A table of distance to the site's neighbours and change in volume per atom for point defects in crystals that contain gold

Let me start with what is in the table: 10 point defects in crystals that contain gold and their distance to the site's neighbours and change in volume per atom, each value from a the chgnet package calculation with CHGNet 0.3.0.

| crystal | crystal structure | defect | mean distance to neighbours (Å) | change in volume (%) |
|---|---|---|---|---|
| AgAu2Pt3 | C2 | 16.7% Li | 2.87 | −0.8 |
| KNa2AuO2 | Pnnm | 12.5% Cl | 2.78 | 10.8 |
| CuAuSn8 | C222 | Mn-doped, cell of 40 atoms | 2.75 | −1.2 |
| ZnAu3 | Cmce | 8.33% In | 2.99 | 2.9 |
| MgAuSb | I-4m2 | Te-doped, −2% biaxial strain in the (001) plane, cell of 24 atoms | 2.89 | 0.6 |
| CuAuO | Cmme | Pb-doped, cell of 24 atoms | 2.44 | 5.6 |
| Au | fcc | 6.25% Ga | 2.90 | −0.8 |
| CrAuO2 | R-3m | 25% Zn | 1.99 | −0.7 |
| AuSn | NiAs type | 6.25% Ag | 2.97 | 0.0 |
| LuAu | CsCl type | 12.5% Zr | 3.03 | −0.9 |

Here the change in volume per atom doesn't say much about the distance to the site's neighbours, and the two don't line up in any clear way.